Maximum zone-centre phonon frequency without LO shift, minimum optical phonon frequency and mean nearest-neighbour distance of crystals that contain hafnium

This table reports calculated maximum zone-centre phonon frequency without LO shift, minimum optical phonon frequency and mean nearest-neighbour distance for 17 crystals that contain hafnium. The calculations used MACE-MPA-0 in MACE 0.3.16.

| crystal | structure | max. phonon at Γ, no LO shift (cm⁻¹) | min. optical phonon at Γ (cm⁻¹) | mean nearest-neighbour distance (Å) |
|---|---|---|---|---|
| HfNbGe2O8 | I-4m2 | 831.9 | 124 | 1.83 |
| HfNb3Si3Ge | Pm | 398.3 | 86 | 2.54 |
| HfVO4 | P-42_1m | 756.6 | 83 | 1.96 |
| HfTi4Nb2N7 | R3m | 557.2 | 69 | 2.15 |
| Ba3Hf2PbO9 | P4/mmm | 707.0 | 58 | 2.28 |
| HfNiGe2 | Pmn2_1 | 245.1 | 55 | 2.48 |
| Zr2HfSiO8 | Cmm2 | 775.9 | 44 | 1.94 |
| ZrHfGe2S8 | Immm | 352.4 | 32 | 2.44 |
| HfW2CN2 | I4/mmm | 525.1 | -27 | 2.17 |
| HfGeO4 | P321 | 912.4 | -34 | 1.84 |
| Hf2FePt3 | R-3m | 309.3 | -43 | 2.69 |
| HfTiNb2N4 | P2/m | 547.7 | -75 | 2.17 |
| ZrHf2VO8 | C2/m | 639.6 | -78 | 2.13 |
| Hf2TiO6 | Immm | 655.4 | -123 | 2.13 |
| Hf3WO8 | Pmmm | 659.9 | -134 | 2.19 |
| Ca2HfPbO6 | P4/mmm | 768.5 | -167 | 2.23 |
| HfIn2CdO6 | P-6m2 | 605.7 | -170 | 2.09 |

The smallest mean nearest-neighbour distance in the table is that of HfNbGe2O8 (1.83 Å), and the largest mean nearest-neighbour distance is that of Hf2FePt3 (2.69 Å). Crystals with a larger mean nearest-neighbour distance tend to have a lower maximum zone-centre phonon frequency without LO shift. Comparing Ca2HfPbO6 with HfIn2CdO6 gives a counterexample. The mean nearest-neighbour distance of Ca2HfPbO6 (2.23 Å) exceeds that of HfIn2CdO6 (2.09 Å), while the maximum zone-centre phonon frequency without LO shift of Ca2HfPbO6 (768.5 cm⁻¹) is higher than that of HfIn2CdO6 (605.7 cm⁻¹). A similar departure occurs for Ba3Hf2PbO9 and HfTi4Nb2N7. Although Ba3Hf2PbO9 has the larger mean nearest-neighbour distance (2.28 Å, compared with 2.15 Å for HfTi4Nb2N7), the maximum zone-centre phonon frequency without LO shift of Ba3Hf2PbO9 is higher, at 707.0 cm⁻¹ against 557.2 cm⁻¹. Negative entries among the tabulated phonon frequencies correspond to imaginary frequencies. They mark structures that are not stable in the form considered.